**Minimum direct gaps of crystals of three elements**

Below are 11 crystals of three elements with their minimum direct gaps, calculated with PBE0 using the unnamed code. Before the calculations, each structure was relaxed with PBEsol. The mean atomic mass comes straight from the formula, not from the calculations.

| crystal | structure | minimum direct gap (eV) | mean atomic mass (u) |
|---|---|---|---|
| In2AsP | Pm | 1.5 | 83.9 |
| KIn2Cl3 | Immm | 3.4 | 62.5 |
| MgZnSe2 | R3m | 3.4 | 61.9 |
| Lu2Ge2O7 | Fd-3m | 6.2 | 55.2 |
| HfSiO4 | C2 | 6.9 | 45.1 |
| Ge2SnO6 | C222 | 5.1 | 40.0 |
| SnSiO4 | C2 | 5.1 | 35.1 |
| SiGeO4 | I4_1md | 5.8 | 27.5 |
| ScPO4 | I-4 | 7.5 | 23.3 |
| PH4F | P6_3mc | 7.1 | 9.0 |
| H4NF | P6_3mc | 9.0 | 6.2 |

H4NF has the largest minimum direct gap in the table, at 9.0 eV. In2AsP has the smallest minimum direct gap, at 1.5 eV. Ordering the crystals by rising mean atomic mass puts them roughly in order of falling minimum direct gap. Compare Lu2Ge2O7 and SnSiO4. The mean atomic mass is 55.2 u for Lu2Ge2O7 and 35.1 u for SnSiO4, so Lu2Ge2O7 has the higher mean atomic mass. Still, its minimum direct gap of 6.2 eV is larger than the 5.1 eV of SnSiO4.